The table lists the mean nearest-neighbour distances of 12 crystals of two elements, calculated with vdW-DF-C09 in SIESTA 5.4.2. Unlike the other columns, the mean atomic mass is determined by the composition alone and does not come from the calculations.

```
crystal,structure,mean atomic mass (u),mean nearest-neighbour distance (Å)
HfS2,Pa-3,80.87,2.550
Sb2Te3,R-3m,125.26,3.068
ZnO,zinc blende,40.69,1.971
CdAu3,Cu3Au type,175.83,2.930
CaCl2,R-3m,36.99,2.736
Ni2Cu5,C2/m,62.16,2.481
SnP,rock salt,74.84,2.785
BiSe,P-3m1,143.98,2.954
WO3,P6/mmm,57.96,1.909
InAu2,P6_3/mmc,169.59,2.792
HfO2,P4_2/nmc,70.16,2.063
Lu2O3,P-3m1,79.59,2.218
```

Crystals with a larger mean nearest-neighbour distance tend to have a higher mean atomic mass as well. One deviation is found for CaCl2 and HfO2. The mean nearest-neighbour distance is 2.736 Å for CaCl2 and 2.063 Å for HfO2, while the mean atomic mass is 36.99 u and 70.16 u, so the mean atomic mass of CaCl2 is lower despite its larger mean nearest-neighbour distance. At the upper end of the range of mean nearest-neighbour distance lies Sb2Te3 with 3.068 Å. At the lower end lies WO3 with 1.909 Å.